Listed below are 9 crystals that contain bromine with their linear thermal expansion coefficient at 300 K, shear modulus and entropy at 298 K. The values were calculated in UPET at the PET-OMAD-S level. The mean atomic mass was obtained from the formula of each crystal, not from the calculations.

| crystal | structure | mean atomic mass (u) | linear thermal expansion at 300 K (×10⁻⁶/K) | shear modulus (GPa) | entropy at 298 K (J/(K·mol of atoms)) |
|---|---|---|---|---|---|
| Rb2IBr | P4/mmm | 94.4 | 40.21 | 5.92 | 58.17 |
| Rb4IBr3 | Pm-3m | 88.6 | 48.87 | 6.46 | 56.45 |
| BaSr3Br2N2 | Pm | 73.5 | 19.70 | 25.66 | 37.86 |
| K2PdBr4 | P4/mmm | 72.0 | 48.86 | 6.90 | 46.80 |
| Sr3CaBr2N2 | Pm | 61.3 | 19.00 | 31.39 | 34.18 |
| Na4IBr3 | Pm-3m | 57.3 | 41.48 | 11.19 | 45.70 |
| K2BrCl | P4/mmm | 48.4 | 42.16 | 8.70 | 45.93 |
| Sr4H4BrCl3 | I4mm | 45.1 | 21.79 | 24.26 | 27.12 |
| Na2BrCl | P4/mmm | 40.3 | 43.05 | 13.57 | 40.37 |

In most cases, a higher shear modulus went with a lower entropy at 298 K. BaSr3Br2N2 and Sr4H4BrCl3 went against this. With a shear modulus of 25.66 GPa, BaSr3Br2N2 exceeded Sr4H4BrCl3, at 24.26 GPa, yet the entropy at 298 K of BaSr3Br2N2 was 37.86 J/(K·mol of atoms) and thus higher than the 27.12 J/(K·mol of atoms) of Sr4H4BrCl3. A mean entropy at 298 K of 33.05 J/(K·mol of atoms) was found for the 3 crystals that contain strontium, compared with 48.90 J/(K·mol of atoms) for the remaining ones.